Results for crystals that contain arsenic: formation energies

Calculations with PBE in CP2K 2026.2 give the formation energies of 9 crystals that contain arsenic, collected in the table. The column of mean atomic mass is derived from the formula alone.

```
crystal,formation energy (eV/atom),mean atomic mass (u)
BiSb5As6 (Cm),0.04,105.6
Al4BiAs3O12 (R3m),-1.95,36.7
Al5GaAs6 (Cm),-0.47,54.5
Al2Ga2Sb3As (R3m),-0.20,79.2
Al3AsP2 (Cm),-0.61,36.3
Ga5InAs6 (Cm),-0.32,76.1
In7Sb3As3P (Imm2),-0.17,101.8
TaNb3Bi2As2 (Pmm2),-0.05,128.4
TaNb3As6P2 (Cm),-0.54,80.9
```

The formation energy spans from −1.95 eV/atom for Al4BiAs3O12 to 0.04 eV/atom for BiSb5As6. In most cases, the mean atomic mass is higher where the formation energy is higher. Compared with TaNb3As6P2, Ga5InAs6 has a higher formation energy, −0.32 eV/atom against −0.54 eV/atom, and nevertheless a lower mean atomic mass, 76.1 u against 80.9 u.